The table below lists the mean nearest-neighbour distance and density of 12 crystals of space group R3m, calculated at the SevenNet-0 level with SevenNet.

```
crystal      mean nearest-neighbour distance (Å)  density (g/cm³)
ZnAlGaO4                                   1.941            5.062
Mg2Zn3Se2S3                                2.414            3.644
Al2SbP                                     2.448            3.463
Si7C                                       2.185            2.468
ZrTiCN                                     2.220            6.029
Al3InSb2P2                                 2.495            3.877
CaZrO2F2                                   2.189            4.353
InAuTeSe                                   2.669            6.849
Mg2Cu3O5                                   1.970            4.456
Mg3AlInO6                                  1.997            3.827
MgCd3SiSnO8                                1.940            5.927
MgZn4O5                                    2.000            4.903
```

- The density is highest for InAuTeSe (6.849 g/cm³) and lowest for Si7C (2.468 g/cm³).
- The density does not follow the mean nearest-neighbour distance in any evident way across this set.
- With mean nearest-neighbour distances of 2.185 Å and 2.189 Å, Si7C and CaZrO2F2 are nearly alike in this respect, whereas their densities, 2.468 g/cm³ and 4.353 g/cm³, are clearly not.